This memo reports density, mean nearest-neighbour distance and band gap for 8 crystals of space group P-4m2. All values come from LDA calculations in CP2K.

| crystal | density (g/cm³) | mean nearest-neighbour distance (Å) | band gap (eV) |
|---|---|---|---|
| Ni2HN | 7.061 | 1.710 | 0.0 |
| Ti3SiO8 | 1.905 | 1.713 | 3.4 |
| AlGaIn2N4 | 6.190 | 1.983 | 0.8 |
| Si5Ge3 | 3.660 | 2.359 | 0.4 |
| ZnSnP2 | 4.723 | 2.377 | 0.5 |
| AlSbP2 | 3.649 | 2.431 | 0.0 |
| CsKMgS2 | 2.956 | 2.846 | 1.9 |
| In5TlBi6 | 9.732 | 3.085 | 0.0 |

Crystals with a larger band gap mostly have a lower density. Compare AlGaIn2N4 and AlSbP2. The band gap of AlGaIn2N4 is larger, 0.8 eV against 0.0 eV, yet its density of 6.190 g/cm³ is higher than the 3.649 g/cm³ of AlSbP2.